Formation energy and minimum optical phonon frequency of crystals of space group P-4m2 that contain lead, calculated values

For 11 crystals of space group P-4m2 that contain lead, the formation energy and minimum optical phonon frequency given below were calculated at the PET-MAD-S 1.6 level using UPET 0.3.1.

| crystal | formation energy (eV/atom) | min. optical phonon at Γ (cm⁻¹) |
|---|---|---|
| Hg2PbP2 | 0.3147 | 35 |
| Cd2PbP2 | 0.0726 | 47 |
| Zn2PbP2 | 0.0596 | 30 |
| Ca2Ge3Pb3 | −0.2035 | −73 |
| GeSn2Pb | 0.1032 | 36 |
| KNaPbN2 | 0.4216 | 59 |
| Ca3Hf3Pb2C2 | −0.3587 | −111 |
| Ca2Ga3Pb3 | −0.2865 | 24 |
| Ca2Si3Pb3 | 0.0127 | −143 |
| KLiPbN2 | 0.1782 | 81 |
| Cs2Pb2I3Cl3 | −1.5104 | −71 |

A higher formation energy is, for the most part, accompanied by a higher minimum optical phonon frequency. The tendency does not hold for Ca2Si3Pb3 compared with Cs2Pb2I3Cl3. Although the formation energy of Ca2Si3Pb3 is higher, 0.0127 eV/atom as opposed to −1.5104 eV/atom, its minimum optical phonon frequency of −143 cm⁻¹ is lower than the −71 cm⁻¹ of Cs2Pb2I3Cl3. The comparison of Hg2PbP2 with Cd2PbP2 yields a further exception. Of the two, Hg2PbP2 has the higher formation energy, 0.3147 eV/atom as opposed to 0.0726 eV/atom. Its minimum optical phonon frequency, however, is lower: 35 cm⁻¹ for Hg2PbP2 against 47 cm⁻¹ for Cd2PbP2. Along Zn2PbP2 0.0596 eV/atom, Cd2PbP2 0.0726 eV/atom, Hg2PbP2 0.3147 eV/atom, the formation energy rises consistently as the varying element descends its group. The highest formation energy in the table belongs to KNaPbN2 (0.4216 eV/atom). The lowest belongs to Cs2Pb2I3Cl3 (−1.5104 eV/atom). In the table of phonon frequencies, a negative value denotes an imaginary frequency. Its presence indicates that the structure is not stable in this form.